Calculated electronic permittivity, elastic constant C33, Poisson's ratio and bulk modulus for crystals of space group P4/mmm

For 6 crystals of space group P4/mmm, the table reports the electronic permittivity, elastic constant C33, Poisson's ratio and bulk modulus, computed at the PBEsol level in VASP 6.6.1.

```
crystal,electronic relative permittivity,C33 (GPa),Poisson's ratio,bulk modulus (GPa)
Ba2HfTiO6,5.598,330.48,0.24,175.3
BaCaHf2O6,4.611,365.32,0.27,174.6
YBi2ClO4,5.758,91.53,0.28,77.9
RbKIBr,2.749,29.63,0.29,12.8
CsN3,2.713,51.71,0.36,18.2
LiAgCl2,4.255,69.50,0.37,46.4
```

The Poisson's ratio and the bulk modulus broadly move in opposite directions: where the Poisson's ratio is higher, the bulk modulus is usually lower. LiAgCl2 and RbKIBr run against the tendency: with a Poisson's ratio of 0.37 against 0.29, LiAgCl2 has the higher Poisson's ratio, whereas its bulk modulus, 46.4 GPa against 12.8 GPa, is higher. The 3 crystals that contain oxygen have a mean Poisson's ratio of 0.26, compared with 0.34 for the others.